The table below lists the degree of spin polarisation near the Fermi level and density of states near the Fermi level of 16 crystals of space group Amm2, as calculated with PBE in FLEUR MaX-R8.1. All calculations start from structures that had previously been relaxed with PBEsol. The mean atomic mass is included for reference. It is obtained from the formula and does not depend on the calculations.

```
crystal      degree of spin polarisation (%)  mean atomic mass (u)  DOS within 0.2 eV of the Fermi level (states/eV per atom)
Mn2Fe5Ni                                1.80                 55.97                                                      1.542
CoNi2Pd3                               78.65                 82.60                                                      1.444
Mn2Fe5Co                               36.53                 56.00                                                      1.115
Co4NiPd3                               71.35                 76.71                                                      1.004
Mn2Fe2Ni3Pt                            17.89                 74.09                                                      0.986
Co3NiSi2                               29.77                 48.61                                                      0.877
Cr3Fe3Ge2                               3.17                 58.60                                                      0.875
Fe3Pd2Re3                              25.21                117.38                                                      0.851
Co3Pt2Re3                              10.07                140.70                                                      0.847
Fe3Pt2Re3                              45.41                139.54                                                      0.798
Fe2Ni2Pd3Pt                            60.31                 92.93                                                      0.786
AlFe3Ni3Sb                             29.21                 61.54                                                      0.774
Co5IrW2                                 2.45                106.82                                                      0.723
Gd2SiGe                                25.53                103.80                                                      0.681
Fe2CoNi2Pd3                            57.12                 75.91                                                      0.661
FeNiB2                                  9.12                 34.04                                                      0.423
```

- At the upper end of the range, CoNi2Pd3 reaches a degree of spin polarisation near the Fermi level of 78.65 %. At the lower end stands Mn2Fe5Ni, with 1.80 %.
- Within this set of crystals, the mean atomic mass gives no reliable indication of the degree of spin polarisation near the Fermi level.
- A distinction can be drawn between the 5 crystals that contain palladium, with a mean degree of spin polarisation near the Fermi level of 58.53 %, and the rest, with 19.18 %.
- Although the mean atomic mass of Mn2Fe5Ni (55.97 u) is close to that of Mn2Fe5Co (56.00 u), their degrees of spin polarisation near the Fermi level differ markedly, at 1.80 % and 36.53 %.